## Single layers: electron affinity, ionisation energy, net spin moment per atom and band gap

For 8 single layers, the table gives electron affinity, ionisation energy, net spin moment per atom and band gap. Everything in it was computed with r2SCAN+rVV10 in VASP 6.6.1. Before these calculations, the structures had been relaxed with PBE+D3(BJ), which is another method.

```
crystal,electron affinity (eV),ionisation energy (eV),net moment per atom (μB),band gap (eV)
MnBiSbTe4,3.957,4.729,0.7,0.77
CrI2,4.342,4.857,1.3,0.51
MnBi2Te4,3.961,4.974,0.7,1.01
CrGeTe3,4.541,5.043,0.6,0.50
TiBr3,4.995,5.487,0.2,0.49
VClO,5.430,5.593,0.7,0.16
NiPS3,4.881,5.654,0.4,0.77
VCl3,5.995,6.561,0.5,0.57
```

Going up in ionisation energy, the net spin moment per atom mostly goes down: a higher ionisation energy tends to come with a smaller net spin moment per atom. It doesn't hold for VClO and CrGeTe3. With 5.593 eV against 5.043 eV, VClO has the higher ionisation energy of the two, yet its net spin moment per atom (0.7 μB) is larger than that of CrGeTe3 (0.6 μB). The largest net spin moment per atom here belongs to CrI2, at 1.3 μB. The smallest net spin moment per atom belongs to TiBr3, at 0.2 μB.